The following table gathers calculated longitudinal speed of sound, Debye temperature and Drude plasma energy for 11 crystals of space group I4/mmm. The calculations were performed in VASP 6.6.1 at the PBEsol level.

| crystal | longitudinal speed of sound (km/s) | elastic Debye temperature (K) | Drude plasma energy (eV) |
|---|---|---|---|
| TlCu2S2 | 3.3 | 218.15 | 3.10 |
| Hf2Pd | 4.1 | 266.55 | 4.77 |
| SrPd2Ge2 | 4.2 | 261.88 | 5.36 |
| CaPd2Ge2 | 4.4 | 258.31 | 5.37 |
| CaNi2Ge2 | 5.0 | 339.64 | 5.31 |
| InNi3 | 5.1 | 351.40 | 4.33 |
| LuNi2Si2 | 5.5 | 409.95 | 5.18 |
| Hf2TiN3 | 6.7 | 581.21 | 7.21 |
| Al | 6.7 | 448.48 | 12.39 |
| HfTi2C3 | 7.9 | 716.05 | 2.92 |
| NbSi2 | 8.0 | 664.59 | 5.34 |

As far as these crystals are concerned, the Drude plasma energy and the longitudinal speed of sound seem to vary independently. Consider CaNi2Ge2 and NbSi2. Their Drude plasma energies are nearly equal, 5.31 eV against 5.34 eV, whereas their longitudinal speeds of sound, 5.0 km/s against 8.0 km/s, are not.